# Computed density of states near the Fermi level and Fermi velocity for crystals of two elements

The table that follows gathers 6 crystals of two elements together with their density of states near the Fermi level and Fermi velocity. The values are not measured but calculated, with LDA as implemented in FLEUR. The crystal structures used here had previously been relaxed with rVV10. Note that only the mean atomic mass is not calculated here: it is determined by the formula.

```
crystal    structure  DOS within 0.2 eV of the Fermi level (states/eV per atom)  mean atomic mass (u)  mean Fermi velocity (×10⁵ m/s)
NiCl2         P4/mmm                                                      1.443                    43                             2.3
FeTe          P4/nmm                                                      0.881                    92                             2.4
VSe2       CdI2 type                                                      0.787                    70                             2.8
FeS           P4/nmm                                                      0.565                    44                             2.9
MoTe2      CdI2 type                                                      0.428                   117                             3.1
GeTe     zinc blende                                                      0.202                   100                             3.4
```

Of the crystals in the table, NiCl2 has the highest density of states near the Fermi level, 1.443 states/eV per atom, and GeTe the lowest, 0.202 states/eV per atom. I find no exception to the rule that the order by Fermi velocity is the reverse of the order by density of states near the Fermi level here. The mean density of states near the Fermi level is 0.504 states/eV per atom for the 3 crystals that contain tellurium and 0.932 states/eV per atom for all the others.